# Mean nearest-neighbour distance and formation energy computed for a set of crystals of space group P-3m1

We report the mean nearest-neighbour distance and formation energy of 10 crystals of space group P-3m1. All values were computed with LDA in Quantum ESPRESSO.

```
crystal   mean nearest-neighbour distance (Å)  formation energy (eV/atom)
Ti5NbN6                                2.0934                       -2.09
ZrMoN2                                 2.1915                       -1.27
Zr2TiN3                                2.1918                       -2.15
Ta2Nb2BC                               2.1965                       -0.44
Nb4Al2CN                               2.3184                       -0.76
Sr2CaF6                                2.3651                       -4.19
Be2AlRh3                               2.3998                       -0.79
MnCu2                                  2.4304                        0.20
IrRu                                   2.6122                       -0.02
Ba3ZnCd2                               3.4726                       -0.25
```

- The mean nearest-neighbour distance reaches its maximum of 3.4726 Å for Ba3ZnCd2. Its minimum, 2.0934 Å, belongs to Ti5NbN6.
- Crystals with a higher formation energy tend to have a larger mean nearest-neighbour distance. The trend is not strict.
- ZrMoN2 and Sr2CaF6 form an exception. ZrMoN2 leads in formation energy, with -1.27 eV/atom against -4.19 eV/atom. Its mean nearest-neighbour distance is smaller nonetheless, with 2.1915 Å against 2.3651 Å.
- The comparison of Ta2Nb2BC with Be2AlRh3 gives another counterexample. For Ta2Nb2BC, the formation energy is -0.44 eV/atom, and for Be2AlRh3, it is -0.79 eV/atom. Despite the higher formation energy, Ta2Nb2BC has a mean nearest-neighbour distance of 2.1965 Å, which is smaller than the 2.3998 Å of Be2AlRh3.